### Comparing films that contain sodium by band gap, surface energy and work function

The table below lists the band gap, surface energy and work function of 20 films that contain sodium, all calculated with PBE in VASP 6.6.1.

\begin{tabular}{lrrrrr}
\hline
crystal & crystal structure & film & band gap (eV) & surface energy (J/m²) & work function (eV) \\
\hline
NaCuO2(010) & C2/m & 5.5 Å & 0.000 & 2.1 & 5.5 \\
NaCoO2(11-20) & R-3m & 8.8 Å & 0.000 & 1.5 & 3.3 \\
NaInO2(10-10) & R-3m & 4.7 Å & 0.000 & 1.5 & 4.2 \\
Na3WMo2O6(100) & C2/m & 10.1 Å & 0.000 & 1.2 & 3.1 \\
NaMo3S3(0001) & P6\_3/m & 6.6 Å & 0.000 & 1.0 & 4.1 \\
NaCuAs(11-20) & P6\_3/mmc & 6.1 Å & 0.000 & 0.8 & 4.2 \\
NaCrSe2(11-20) & R-3m & 5.7 Å & 0.000 & 0.7 & 4.1 \\
NaCu4Sb2(11-20) & R-3m & 4.3 Å & 0.000 & 0.6 & 4.2 \\
Na2CuO2(010) & Immm & 6.8 Å & 0.000 & 0.6 & 3.1 \\
Na2LiSn(10-10) & P6\_3/mmc & 8.7 Å & 0.000 & 0.5 & 3.2 \\
Na2AgSn(10-10) & P6\_3/mmc & 12.6 Å & 0.000 & 0.5 & 3.1 \\
Na6BiSb(11-20) & P-6m2 & 8.1 Å & 0.000 & 0.4 & 3.5 \\
NaTl(001) & Fd-3m & 9.6 Å & 0.000 & 0.3 & 2.9 \\
Na2CdSi(110) & F-43m & 9.9 Å & 0.000 & 0.3 & 2.7 \\
NaHg2(11-20) & P6/mmm & 10.3 Å & 0.000 & 0.3 & 3.6 \\
Na2Zn(101) & I4/mcm & 6.7 Å & 0.000 & 0.3 & 2.8 \\
Na6SiTe(11-20) & P-6m2 & 8.0 Å & 0.000 & 0.3 & 2.9 \\
NaBi(110) & P4/mmm & 9.7 Å & 0.000 & 0.3 & 3.1 \\
NaIn(110) & CsCl type & 16.1 Å & 0.000 & 0.2 & 2.8 \\
CsNaAu2(110) & P4/mmm & 8.3 Å & 0.000 & 0.1 & 2.9 \\
\hline
\end{tabular}

One trend stands out: when the surface energy is higher, the work function is in most cases larger too. Exceptions do occur, such as NaCoO2(11-20) compared with NaCu4Sb2(11-20). With 1.5 J/m² against 0.6 J/m², NaCoO2(11-20) has the higher surface energy, but its work function (3.3 eV) is smaller than that of NaCu4Sb2(11-20) (4.2 eV). On average, the surface energy is 1.4 J/m² for the 5 crystals that contain oxygen and 0.4 J/m² for the remaining ones.